The surface energy and mean nearest-neighbour distance given here for 11 films with (110) faces came from PET-OMat-S calculations run in UPET.

| crystal | crystal structure | film | surface energy (J/m²) | mean nearest-neighbour distance (Å) |
|---|---|---|---|---|
| IrMo(110) | Pmma | 8.2 Å | 2.9 | 2.62 |
| BN(110) | zinc blende | 5.1 Å | 2.7 | 1.49 |
| TiTaRu2(110) | P4/mmm | 8.7 Å | 2.2 | 2.64 |
| Fe2CoPd(110) | P4/mmm | 7.6 Å | 2.0 | 2.46 |
| HfCoSi(110) | half-Heusler | 4.0 Å | 1.6 | 2.31 |
| MoN(110) | I4/mmm | 4.0 Å | 1.5 | 1.96 |
| Ta2NbC3(110) | I4/mmm | 8.9 Å | 1.2 | 2.16 |
| AlPt(110) | CsCl type | 6.5 Å | 0.9 | 2.63 |
| Li2AlPd(110) | F-43m | 10.8 Å | 0.9 | 2.56 |
| BeSe(110) | zinc blende | 14.6 Å | 0.5 | 2.21 |
| ZnTe(110) | zinc blende | 8.7 Å | 0.2 | 2.63 |

The table showed no evident trend linking the mean nearest-neighbour distance to the surface energy. The mean nearest-neighbour distance was about the same for IrMo(110) (2.62 Å) and ZnTe(110) (2.63 Å), while the surface energy was not: 2.9 J/m² for IrMo(110), 0.2 J/m² for ZnTe(110). Of all entries, IrMo(110) had the highest surface energy, at 2.9 J/m², and ZnTe(110) the lowest, at 0.2 J/m².